The table contains 12 crystals that contain sulfur together with their maximum atomic spin moments, which were calculated with r2SCAN+rVV10 in VASP. The atomic positions and cell shapes came from an earlier relaxation with rev-vdW-DF2. The mean atomic mass was not calculated in the runs. It was worked out from the chemical formula.

```
crystal           max. spin moment of an atom (μB)  mean atomic mass (u)
CrSBr (Pmmn)                                  3.02                    55
HfCrTe2S2 (P2/m)                              2.96                    92
VSn2SeS5 (P3m1)                               1.38                    59
ZrNbVS6 (P3m1)                                1.31                    47
CoC2S2N2 (C2/m)                               0.89                    25
FeS (P-62c)                                   2.01                    44
VSn2S6 (P-3m1)                                1.39                    53
MnNiSb2S6 (C2)                                3.00                    55
CrCoS2Br2 (Pmm2)                              2.97                    56
VMo3Te7S (P3m1)                               1.11                   105
MnBiS3 (C2/m)                                 3.04                    72
V2Mo2Se7S (P3m1)                              1.10                    73
```

MnBiS3 came out with the largest maximum atomic spin moment, 3.04 μB, and CoC2S2N2 with the smallest maximum atomic spin moment, 0.89 μB. Sorting the crystals by maximum atomic spin moment did not bring them into any recognisable order of mean atomic mass. Splitting the table into the 5 crystals that contain vanadium and the rest gave a mean maximum atomic spin moment of 1.26 μB for the first group and 2.56 μB for the second. HfCrTe2S2 (2.96 μB) and CrCoS2Br2 (2.97 μB) were nearly matched in maximum atomic spin moment, but not in mean atomic mass, where HfCrTe2S2 had 92 u and CrCoS2Br2 had 56 u.